For 13 crystals that contain indium, density of states near the Fermi level and Fermi velocity were calculated with WC using Elk and are tabulated below. All calculations used structures relaxed earlier with PBEsol.

```
crystal,structure,DOS within 0.2 eV of the Fermi level (states/eV per atom),mean Fermi velocity (×10⁵ m/s)
In2SbP,R-3m,0.47,8.1
Li2InPd,F-43m,0.37,8.9
InPd,CsCl type,0.35,9.9
Li3In,Fm-3m,0.39,8.5
LaIn,CsCl type,0.60,3.3
InSe,rock salt,0.48,8.8
InMo3,Fm-3m,0.81,3.8
LiGaInPt,F-43m,0.23,10.9
InCu,CsCl type,0.40,11.0
InS,rock salt,0.49,7.9
InCu,R-3m,0.41,10.9
InW3,Fm-3m,0.79,4.1
In2Ni,CdI2 type,0.62,5.9
```

- The density of states near the Fermi level is highest for InMo3 (0.81 states/eV per atom) and lowest for LiGaInPt (0.23 states/eV per atom).
- Where the density of states near the Fermi level is higher, the Fermi velocity is mostly lower.
- InCu (CsCl type) is an exception: its density of states near the Fermi level is higher than that of InPd (0.40 states/eV per atom against 0.35 states/eV per atom), yet its Fermi velocity is higher (11.0 ×10⁵ m/s against 9.9 ×10⁵ m/s).
- The mean density of states near the Fermi level is 0.33 states/eV per atom among the 3 crystals that contain lithium and 0.54 states/eV per atom among the others.